### Density of states near the Fermi level and work function in films that contain titanium, computed values

The table lists 13 films that contain titanium. For each one it gives the density of states near the Fermi level and work function. All values were calculated with LDA in Quantum ESPRESSO. The crystal structures were relaxed beforehand with another method, r2SCAN.

```json
[
  {"crystal": "TiSe(11-20)", "crystal structure": "NiAs type", "film": "10.1 Å", "DOS within 0.2 eV of the Fermi level (states/eV per atom)": 0.90, "work function (eV)": 4.191},
  {"crystal": "TiMoN(110)", "crystal structure": "I4_1md", "film": "7.4 Å", "DOS within 0.2 eV of the Fermi level (states/eV per atom)": 0.89, "work function (eV)": 3.816},
  {"crystal": "TiAl(101)", "crystal structure": "P4/mmm", "film": "4.6 Å", "DOS within 0.2 eV of the Fermi level (states/eV per atom)": 1.63, "work function (eV)": 4.530},
  {"crystal": "TiSi(010)", "crystal structure": "Cmmm", "film": "8.2 Å", "DOS within 0.2 eV of the Fermi level (states/eV per atom)": 0.88, "work function (eV)": 3.834},
  {"crystal": "TiNi3(111)", "crystal structure": "Cu3Au type", "film": "6.2 Å", "DOS within 0.2 eV of the Fermi level (states/eV per atom)": 0.94, "work function (eV)": 5.151},
  {"crystal": "TiPtSi2(100)", "crystal structure": "Pmn2_1", "film": "8.0 Å", "DOS within 0.2 eV of the Fermi level (states/eV per atom)": 0.50, "work function (eV)": 4.631},
  {"crystal": "TiRu2Si(110)", "crystal structure": "Heusler", "film": "18.9 Å", "DOS within 0.2 eV of the Fermi level (states/eV per atom)": 0.26, "work function (eV)": 4.684},
  {"crystal": "TiH2(110)", "crystal structure": "fluorite", "film": "13.9 Å", "DOS within 0.2 eV of the Fermi level (states/eV per atom)": 0.54, "work function (eV)": 3.567},
  {"crystal": "ZrTiSi3Ge(100)", "crystal structure": "C2", "film": "6.5 Å", "DOS within 0.2 eV of the Fermi level (states/eV per atom)": 0.61, "work function (eV)": 4.345},
  {"crystal": "TiAl2CoNi2(010)", "crystal structure": "Amm2", "film": "8.1 Å", "DOS within 0.2 eV of the Fermi level (states/eV per atom)": 0.78, "work function (eV)": 4.763},
  {"crystal": "TiNbB2(010)", "crystal structure": "Amm2", "film": "9.8 Å", "DOS within 0.2 eV of the Fermi level (states/eV per atom)": 0.64, "work function (eV)": 4.147},
  {"crystal": "HfTi3(0001)", "crystal structure": "P6_3/mmc", "film": "9.3 Å", "DOS within 0.2 eV of the Fermi level (states/eV per atom)": 1.61, "work function (eV)": 4.538},
  {"crystal": "Ti2N(001)", "crystal structure": "rutile", "film": "7.5 Å", "DOS within 0.2 eV of the Fermi level (states/eV per atom)": 1.06, "work function (eV)": 3.415}
]
```

The work function spans from 3.415 eV for Ti2N(001) to 5.151 eV for TiNi3(111). Plot density of states near the Fermi level against work function for these crystals. The points show no clear pattern.